## Computed densities across crystals that contain yttrium

For this screening we calculated the densities of 13 crystals that contain yttrium using PET-OMat-S as implemented in UPET, and the results are collected in the table. One column, the mean atomic mass, is simply worked out from the formula rather than calculated.

| crystal | structure | density (g/cm³) | mean atomic mass (u) |
|---|---|---|---|
| YAl2N3 | C2/c | 4.69 | 31 |
| YSc2InO6 | R32 | 5.07 | 39 |
| YSc2Ga3N6 | C2 | 5.78 | 39 |
| Y2AlRuO6 | Fm-3m | 6.01 | 40 |
| Y2AlGaN4 | Cm | 4.63 | 41 |
| Y3Sc2GaN6 | P2/m | 5.38 | 43 |
| La3YSc4O12 | Im-3m | 5.44 | 44 |
| Y4Zr3HfO14 | R-3m | 5.86 | 47 |
| Y2Ni12As7 | P-6 | 8.05 | 67 |
| YNb3Mn3Ge6 | P6mm | 7.35 | 74 |
| LaYRu6Si4 | Pmmm | 7.92 | 79 |
| YNbMo4 | F-43m | 8.46 | 94 |
| Y2PdPtBi2 | R3m | 9.72 | 150 |

Y2PdPtBi2 stands out with the highest density in the table (9.72 g/cm³), and Y2AlGaN4 has the lowest density (4.63 g/cm³). As a rule, though not without exceptions, a crystal with a higher mean atomic mass in this table also has a higher density. An exception to this trend shows up with La3YSc4O12 and Y2AlRuO6. Although La3YSc4O12 has the higher mean atomic mass of the two (44 u against 40 u), its density is lower, at 5.44 g/cm³ against 6.01 g/cm³. Why is La3YSc4O12 less dense than Y2AlRuO6 when its atoms are heavier? Each atom takes up more room (13.40 Å³ against 11.10 Å³), and that outweighs the extra mass. The 4 crystals that contain nitrogen have a mean density of 5.12 g/cm³, compared with 7.10 g/cm³ for the rest.